### Point defects in crystals that contain iron, calculated defect formation energy and maximum shift of a host atom

The following defect formation energy and maximum shift of a host atom of 11 point defects in crystals that contain iron come from calculations I ran in VASP with r2SCAN.

| crystal | crystal structure | defect | defect formation energy (eV) | max. shift of a host atom (Å) |
|---|---|---|---|---|
| VAlFeCo | F-43m | Co-on-Fe antisite, cell of 32 atoms | -0.5 | 0.022 |
| FeNi2Pd | P4/mmm | Ni-on-Pd antisite, cell of 32 atoms | 0.1 | 0.053 |
| Fe | bcc | H interstitial, cell of 33 atoms | 0.1 | 0.071 |
| FeNiSb | R3m | Sb vacancy, cell of 23 atoms | 3.6 | 0.113 |
| Sr2FeH6 | Fm-3m | Fe interstitial, cell of 37 atoms | 2.7 | 0.143 |
| Al3Fe2 | I4/mmm | Al-on-Fe antisite, cell of 25 atoms | 0.8 | 0.154 |
| Zr2Fe | I4/mcm | Fe interstitial, cell of 25 atoms | 1.1 | 0.264 |
| ZrFe2 | cubic Laves | Zr vacancy, cell of 23 atoms | 2.7 | 0.287 |
| FeP2 | Pnnm | P vacancy, cell of 23 atoms | 3.4 | 0.320 |
| BiFeO3 | R3c | Bi vacancy, cell of 29 atoms | 5.2 | 0.344 |
| Fe3PO7 | R3m | O vacancy (3-fold site), cell of 32 atoms | 3.6 | 0.688 |

Where the maximum shift of a host atom is larger, the defect formation energy tends to be higher too. The Fe interstitial in Zr2Fe and the Sb vacancy in FeNiSb go against this: the Fe interstitial in Zr2Fe has the larger maximum shift of a host atom of the two (0.264 Å against 0.113 Å), yet its defect formation energy is lower (1.1 eV against 3.6 eV). Each defect is neutral, and its energy assumes that atoms are exchanged with the pure elements.